# Crystals that contain germanium and their calculated density and mean nearest-neighbour distance

For 8 crystals that contain germanium, the density and mean nearest-neighbour distance listed here were obtained from calculations with optB88-vdW, carried out in CP2K. The values of mean atomic mass are taken from the formula of each crystal and were not calculated.

| crystal | structure | density (g/cm³) | mean atomic mass (u) | mean nearest-neighbour distance (Å) |
|---|---|---|---|---|
| Si11Ge | Pmm2 | 2.56 | 31.8 | 2.37 |
| GeO2 | P3_221 | 4.27 | 34.9 | 1.77 |
| GeO | Pnma | 4.39 | 44.3 | 1.95 |
| SiGe | zinc blende | 3.77 | 50.4 | 2.43 |
| CdGeS2 | I4/mcm | 3.92 | 62.3 | 2.48 |
| ZrTiGe2 | Pmmn | 6.46 | 71.1 | 2.68 |
| Ta2Mo2Si5Ge3 | Amm2 | 8.32 | 76.0 | 2.68 |
| ZnRu2Ge | P4/mmm | 10.02 | 85.0 | 2.62 |

The mean nearest-neighbour distance generally increases with the mean atomic mass. Where the mean atomic mass is higher, the mean nearest-neighbour distance is for the most part larger too. The tendency does not hold for ZnRu2Ge and ZrTiGe2. With a mean atomic mass of 85.0 u, ZnRu2Ge lies above ZrTiGe2 at 71.1 u, yet the mean nearest-neighbour distance of ZnRu2Ge is smaller, with 2.62 Å against 2.68 Å.